The table below lists the substitution energy and change in volume per atom of 9 lead-doped crystals, calculated with PET-OMAD-S+D3(BJ) in UPET.

\begin{tabular}{lrrrr}
\hline
crystal & crystal structure & defect & substitution energy (eV) & change in volume (\%) \\
\hline
BiSb5Te6 & P3m1 & Pb-doped, cell of 36 atoms & -0.40 & 0.52 \\
BiSbTe2Se & R3m & Pb-doped, cell of 35 atoms & -0.35 & 0.37 \\
Al5In2Sb6As & Cm & Pb-doped, cell of 28 atoms & 0.87 & 1.91 \\
Li2NbBiO6 & R3 & Pb-doped, cell of 70 atoms & 0.92 & 2.02 \\
InAs & zinc blende & Pb-doped, cell of 32 atoms & 1.06 & 0.88 \\
InAgS2 & I-42d & Pb-doped, cell of 32 atoms & 1.35 & 1.39 \\
GaIn2AsP2 & P3m1 & Pb-doped, cell of 24 atoms & 1.42 & 2.83 \\
Ga4AsN3 & P-43m & Pb-doped, cell of 32 atoms & 2.43 & 2.75 \\
Y2AlGaN4 & P2/m & Pb-doped, cell of 32 atoms & 2.97 & 2.90 \\
\hline
\end{tabular}

Of all entries, Pb-doped Y2AlGaN4 had the largest change in volume per atom (2.90 %) and Pb-doped BiSbTe2Se the smallest (0.37 %). In most cases, the crystals with the higher substitution energy also showed the larger change in volume per atom. The trend did not hold for Pb-doped InAs compared with Pb-doped Al5In2Sb6As. Although Pb-doped InAs had the higher substitution energy (1.06 eV versus 0.87 eV), its change in volume per atom (0.88 %) was smaller than that of Pb-doped Al5In2Sb6As (1.91 %). The tendency likewise did not hold for Pb-doped InAgS2 and Pb-doped Li2NbBiO6. The substitution energy of Pb-doped InAgS2 was higher at 1.35 eV, compared with 0.92 eV for Pb-doped Li2NbBiO6, while its change in volume per atom was smaller, at 1.39 % compared with 2.02 %. The 3 crystals that contain gallium had a mean change in volume per atom of 2.83 %, the others one of 1.18 %. The energies listed were for neutral defects, referenced to the pure elements as the source and sink of atoms.